This memo covers 10 films with (0001) faces. For each one the table gives the work function and density of states near the Fermi level, calculated with r2SCAN in VASP. All structures used here had already been relaxed with PBE.

```
crystal,crystal structure,film,work function (eV),DOS within 0.2 eV of the Fermi level (states/eV per atom)
Mn3Al3Ir2(0001),–,"8 Å, Al at the surface",4.72,0.89
Ti(0001),hcp,13.9 Å,4.54,1.36
Al3Pd2(0001),P-3m1,15.7 Å,4.42,0.22
TaGe2(0001),P6_222,6.8 Å,4.41,0.88
Ag(0001),R-3m,14.6 Å,4.38,0.29
Li3Al2(0001),R-3m,18.8 Å,4.30,0.36
LiZn3(0001),P6_3/mmc,6.6 Å,4.26,0.36
Al3Ni2(0001),P-3m1,9.8 Å,4.12,0.23
In(0001),–,"14 Å, In at the surface",3.97,0.55
Lu(0001),hcp,5.5 Å,3.39,2.44
```

The work function ranges from 3.39 eV for Lu(0001) to 4.72 eV for Mn3Al3Ir2(0001). Comparing density of states near the Fermi level with work function across these crystals gives no recognisable trend.